### Films with (110) faces and their mean nearest-neighbour distance and surface energy

Each row of the table is one of 15 films with (110) faces. The columns give the mean nearest-neighbour distance and surface energy from MEAM calculations. LAMMPS was used for all of them.

```
crystal       crystal structure    film  mean nearest-neighbour distance (Å)  surface energy (J/m²)
AlFe(110)             CsCl type   4.1 Å                                 2.57                    1.5
AlN(110)            zinc blende  12.4 Å                                 1.88                    1.8
Ti(110)                     fcc  22.9 Å                                 2.88                    2.3
Nb(110)                     bcc  11.7 Å                                 2.73                    2.3
NiCu(110)                  C2/m   9.6 Å                                 2.46                    1.8
AlPt(110)             CsCl type  10.9 Å                                 2.62                    1.8
Ti3Pd5(110)              P4/mmm   4.7 Å                                 2.73                    1.9
NiPt(110)                P4/mmm   7.6 Å                                 2.58                    2.2
Ir(110)                     fcc   8.1 Å                                 2.71                    3.1
CuPt(110)                P4/mmm   9.8 Å                                 2.63                    2.0
Fe2CoNi(110)             P4/mmm   6.1 Å                                 2.43                    2.1
Ca(110)                     fcc   9.8 Å                                 3.83                    0.5
Co(110)                     fcc  10.0 Å                                 2.43                    2.2
Mo(110)                     bcc   4.4 Å                                 2.73                    2.8
Ni(110)                     fcc  11.0 Å                                 2.45                    2.0
```

Ca(110) has the largest mean nearest-neighbour distance here, 3.83 Å. AlN(110) has the smallest, 1.88 Å. The surface energy and the mean nearest-neighbour distance show no clear relation in this table.